**Results: minimum direct gaps for crystals that contain antimony**

I used VASP with HSE06 to calculate the minimum direct gaps of the 15 crystals that contain antimony in this table. The structures were relaxed beforehand with r2SCAN, not with the method used here. Unlike the other columns, the mean atomic mass follows directly from the formula.

```
crystal,structure,mean atomic mass (u),minimum direct gap (eV)
Ga4In2Sb3As3,P3m1,92,0.2
In5Sb3P2,Imm2,100,0.4
Ga2InSb2As,I-4m2,95,0.4
Al2In4B2Sb3As5,C2,80,0.6
Ga3SbAs2,Cm,80,0.7
AlGa3Sb2As2,Cmm2,79,0.8
Ga4SbAs3,Cm,78,0.9
AlGa2InSb4,Pmm2,96,1.0
Al7Sb2P5,R3m,42,1.4
Ga2BSbAs2,P3m1,70,1.5
CaMg2Sb2,P-3m1,66,2.1
MgSb2O6,Cmmm,40,2.2
CaAlSbS,R3m,55,2.2
NaLi2Sb,Heusler,40,2.4
Cs2AgSbCl6,Fm-3m,71,3.3
```

The minimum direct gap ranges from 0.2 eV for Ga4In2Sb3As3 to 3.3 eV for Cs2AgSbCl6. As a rule in this table, a larger minimum direct gap goes together with a lower mean atomic mass. One pair that does not fit is Cs2AgSbCl6 (minimum direct gap 3.3 eV, mean atomic mass 71 u) and Al7Sb2P5 (minimum direct gap 1.4 eV, mean atomic mass 42 u). The minimum direct gap of Cs2AgSbCl6 is larger, and still its mean atomic mass is higher. Among the entries, 5 crystals contain indium. Their mean minimum direct gap is 0.5 eV, while the others average 1.8 eV.

Some of these crystals exist only on paper, and calculations of this kind cannot show which of them can be made.